# Calculated effective hole mass and volume per atom of crystals of space group P4/mmm

For a first look at crystals of space group P4/mmm, the table shows the effective hole mass and volume per atom of 7 of them, as calculated with PBE+D3 in CP2K 2026.2.

| crystal | hole mass (mₑ) | volume per atom (Å³) |
|---|---|---|
| Cs3HI2 | 2.3 | 58.0 |
| RbPbI2Br | 0.1 | 47.4 |
| Rb5PH2 | 1.0 | 38.5 |
| Cs2GeSnCl6 | 0.1 | 32.7 |
| Na3HI2 | 1.4 | 31.9 |
| LiAgBrCl | 0.6 | 21.3 |
| K4HF3 | 1.3 | 19.9 |

Averaged over the 4 crystals that contain hydrogen, the effective hole mass is 1.5 mₑ. Over all the others, it is 0.3 mₑ. For this set of crystals, there is no clear link between the effective hole mass and the volume per atom.